The 8 crystals of four elements below are listed with their mean nearest-neighbour distance and formation energy, computed by PBE in VASP.

| crystal | structure | mean nearest-neighbour distance (Å) | formation energy (eV/atom) |
|---|---|---|---|
| ZrTiNbN3 | P3m1 | 2.20 | -1.44 |
| Li2Zn2AgAu | P-6m2 | 2.63 | -0.29 |
| ScGeSbTe4 | Cmme | 2.97 | -0.38 |
| In2CuAgSe4 | Ama2 | 2.51 | -0.39 |
| ZrHf2TiO8 | P2/m | 2.05 | -3.36 |
| AlAu2PbO4 | P-6m2 | 2.08 | -1.06 |
| HfMoPbO6 | F-43m | 2.04 | -2.27 |
| NbVWSi6 | I4mm | 2.59 | -0.41 |

Of the crystals listed, Li2Zn2AgAu has the highest formation energy (-0.29 eV/atom) and ZrHf2TiO8 the lowest (-3.36 eV/atom). A larger mean nearest-neighbour distance mostly goes with a higher formation energy in these crystals. A deviation: ZrTiNbN3 has mean nearest-neighbour distance 2.20 Å and formation energy -1.44 eV/atom, while AlAu2PbO4 has mean nearest-neighbour distance 2.08 Å and formation energy -1.06 eV/atom. Although the mean nearest-neighbour distance of ZrTiNbN3 is larger, its formation energy is lower. Similar mean nearest-neighbour distance does not imply similar formation energy: ZrHf2TiO8 and AlAu2PbO4 have values of mean nearest-neighbour distance of 2.05 Å and 2.08 Å, yet values of formation energy of -3.36 eV/atom and -1.06 eV/atom.